Calculated volume per atom and net spin moment per atom for crystals that contain titanium

The table lists volume per atom and net spin moment per atom for 10 crystals that contain titanium, calculated with PBE in SIESTA 5.4.2.

| crystal | structure | volume per atom (Å³) | net moment per atom (μB) |
|---|---|---|---|
| Ba4TiRuSn2O12 | I4/mmm | 14.109 | 0.11 |
| ZrTi2NbO8 | C222 | 12.906 | 0.05 |
| TiBrCl | P4/nmm | 22.508 | 0.67 |
| Ti2CoCu | P4/mmm | 13.833 | 0.11 |
| TiCu | CsCl type | 14.562 | 0.45 |
| TiMo | P4/mmm | 16.405 | 0.08 |
| La2ScTiO6 | I4/m | 12.968 | 0.09 |
| Ba2TiRuO6 | Fm-3m | 13.062 | 0.20 |
| CaTiCl5 | C2/c | 25.479 | 0.14 |
| Ti3NbO8 | C2/m | 11.047 | 0.00 |

The net spin moment per atom ranges from 0.00 μB for Ti3NbO8 to 0.67 μB for TiBrCl. The net spin moment per atom and the volume per atom largely follow each other: a larger net spin moment per atom usually comes with a larger volume per atom. Ba2TiRuO6 departs from this. Its net spin moment per atom is larger than that of TiMo (0.20 μB against 0.08 μB), yet its volume per atom is smaller (13.062 Å³ against 16.405 Å³).